We look at 17 crystals that contain copper. The table gives their minimum direct gap and density. The values were calculated in GPAW with MS2. The mean atomic mass needs no calculation of the crystal. The formula is enough.

<table>
<tr><th>crystal</th><th>structure</th><th>mean atomic mass (u)</th><th>minimum direct gap (eV)</th><th>density (g/cm³)</th></tr>
<tr><td>CuBr</td><td>Pa-3</td><td>71.7</td><td>0.326</td><td>5.921</td></tr>
<tr><td>CuAgCl2</td><td>R3m</td><td>60.6</td><td>0.401</td><td>4.511</td></tr>
<tr><td>Na2InCuP2</td><td>P-4m2</td><td>47.7</td><td>0.434</td><td>4.071</td></tr>
<tr><td>CuAgBr2</td><td>P-4m2</td><td>82.8</td><td>0.574</td><td>5.268</td></tr>
<tr><td>CuBr</td><td>P6_3/mmc</td><td>71.7</td><td>0.594</td><td>5.520</td></tr>
<tr><td>CuCl</td><td>zinc blende</td><td>49.5</td><td>0.651</td><td>4.234</td></tr>
<tr><td>CuBr</td><td>zinc blende</td><td>71.7</td><td>0.659</td><td>5.255</td></tr>
<tr><td>CuCl</td><td>wurtzite</td><td>49.5</td><td>0.696</td><td>4.237</td></tr>
<tr><td>CuBr</td><td>wurtzite</td><td>71.7</td><td>0.697</td><td>5.262</td></tr>
<tr><td>CuBiNF</td><td>P3m1</td><td>76.4</td><td>0.777</td><td>7.677</td></tr>
<tr><td>VCu3Te4</td><td>P-43m</td><td>94.0</td><td>0.915</td><td>6.390</td></tr>
<tr><td>VCu3Se4</td><td>P-43m</td><td>69.7</td><td>1.384</td><td>5.449</td></tr>
<tr><td>CuI</td><td>wurtzite</td><td>95.2</td><td>1.472</td><td>5.900</td></tr>
<tr><td>AlCuNF</td><td>P3m1</td><td>30.9</td><td>1.550</td><td>4.353</td></tr>
<tr><td>ScCuNF</td><td>P3m1</td><td>35.4</td><td>1.596</td><td>3.975</td></tr>
<tr><td>NbCu3Se4</td><td>P-43m</td><td>74.9</td><td>1.918</td><td>5.621</td></tr>
<tr><td>GaCuO2</td><td>P6_3/mmc</td><td>41.3</td><td>1.933</td><td>6.169</td></tr>
</table>

There is a trend. A higher density tends to go with a higher mean atomic mass. GaCuO2 has a higher density than CuBr (zinc blende) (6.169 g/cm³ against 5.255 g/cm³). Yet its mean atomic mass is lower: 41.3 u against 71.7 u. The heavier atoms of CuBr (zinc blende) would raise its density. But its volume per atom is 22.67 Å³, compared with 11.12 Å³ for GaCuO2. As density is mean atomic mass over volume per atom, the larger volume makes CuBr (zinc blende) the less dense of the two. Likewise, CuBr (Pa-3) does not follow the trend when set beside CuAgBr2. It has a higher density (5.921 g/cm³ against 5.268 g/cm³). Yet its mean atomic mass is lower (71.7 u against 82.8 u). Consider the volumes. Each atom in CuAgBr2 takes up 26.10 Å³, against 20.12 Å³ in CuBr (Pa-3). That is why CuAgBr2 is the less dense crystal even though its atoms are heavier. Density is mean atomic mass over volume per atom. 3 crystals in the table contain chlorine. Their mean density is 4.327 g/cm³. The other crystals have a mean density of 5.488 g/cm³. The density ranges from 3.975 g/cm³ for ScCuNF to 7.677 g/cm³ for CuBiNF.